**Calculated density of states near the Fermi level, Fermi velocity and net spin moment per atom for a set of crystals of two elements**

Below are 12 crystals of two elements with their density of states near the Fermi level, Fermi velocity and net spin moment per atom. The values were calculated with optB86b-vdW, using VASP. The geometries come from a prior relaxation with PBEsol.

```
crystal             DOS within 0.2 eV of the Fermi level (states/eV per atom)  mean Fermi velocity (×10⁵ m/s)  net moment per atom (μB)
MnTe (wurtzite)                                                          0.72                             1.3                     2.462
FePd (C2/m)                                                              0.67                             3.8                     1.582
MnAu2 (I4/mmm)                                                           0.33                             7.8                     1.323
MnPt3 (Cu3Au type)                                                       0.81                             4.1                     1.048
CoRh2 (fluorite)                                                         1.90                             2.1                     0.992
FePd3 (R-3m)                                                             0.98                             3.6                     0.944
FePt3 (R-3m)                                                             1.01                             4.4                     0.867
CoCu (WC type)                                                           1.05                             3.0                     0.759
Ni2Pt (Immm)                                                             1.51                             2.7                     0.549
CoRu2 (fluorite)                                                         1.54                             3.1                     0.497
NiRh (R-3m)                                                              1.85                             3.1                     0.412
RuRe (CsCl type)                                                         1.77                             3.9                     0.158
```

MnTe has the largest net spin moment per atom in the table (2.462 μB). The smallest net spin moment per atom belongs to RuRe (0.158 μB). Crystals with a larger net spin moment per atom mostly have a lower density of states near the Fermi level, though not without exceptions. Not every pair follows the tendency. CoRh2 has a larger net spin moment per atom than Ni2Pt (0.992 μB against 0.549 μB), yet its density of states near the Fermi level of 1.90 states/eV per atom is higher than the 1.51 states/eV per atom of Ni2Pt. Split the table by whether the crystals contain manganese: the 3 that do average 1.611 μB in net spin moment per atom, the others 0.751 μB.